Calculated ionisation energy, electron affinity and band gap of films that contain germanium

Calculated ionisation energy, electron affinity and band gap (method r2SCAN, code VASP) are tabulated for 13 films that contain germanium. All calculations start from structures previously relaxed with PBEsol.

| crystal | crystal structure | film | ionisation energy (eV) | electron affinity (eV) | band gap (eV) |
|---|---|---|---|---|---|
| Zn2GeSn2O8(100) | C2/m | 10.4 Å | 7.55 | 5.1 | 2.42 |
| SiGe(100) | I-4m2 | 3.9 Å, H-capped | 5.13 | 2.9 | 2.25 |
| SiGeN2O(010) | Cm | 7.5 Å | 6.73 | 4.6 | 2.11 |
| Si2GeSnC2(010) | Cm | 3.4 Å | 5.18 | 3.6 | 1.58 |
| Ag2GeS3(100) | Cmc2_1 | 11.7 Å | 5.78 | 4.3 | 1.44 |
| Si2GeSn(11-20) | R3m | 8.2 Å, H-capped | 4.76 | 3.4 | 1.36 |
| ZnGeAs2(11-20) | R3m | 4.0 Å | 5.56 | 4.4 | 1.20 |
| Ge3N4(0001) | – | 8 Å, N at the surface | 6.22 | 5.1 | 1.11 |
| CdGeP2(110) | I-42d | 6.1 Å | 5.62 | 4.9 | 0.76 |
| Si2GeC(11-20) | P3m1 | 3.4 Å | 5.03 | 4.3 | 0.74 |
| MgGeAs2(110) | I-42d | 6.3 Å | 5.33 | 4.7 | 0.61 |
| K3AuGe4(100) | Pmmn | 16.4 Å | 3.06 | 2.7 | 0.37 |
| Ge7C(11-20) | P3m1 | 7.6 Å | 4.70 | 4.4 | 0.28 |

Across the table, ionisation energy and electron affinity largely rise together. Si2GeSnC2(010) has a higher ionisation energy than Ge7C(11-20), 5.18 eV against 4.70 eV, but a smaller electron affinity, 3.6 eV against 4.4 eV. This runs against the trend. Ag2GeS3(100) and MgGeAs2(110) also depart from the trend. The ionisation energy of Ag2GeS3(100) is higher, 5.78 eV compared with 5.33 eV, but its electron affinity of 4.3 eV is smaller than the 4.7 eV of MgGeAs2(110).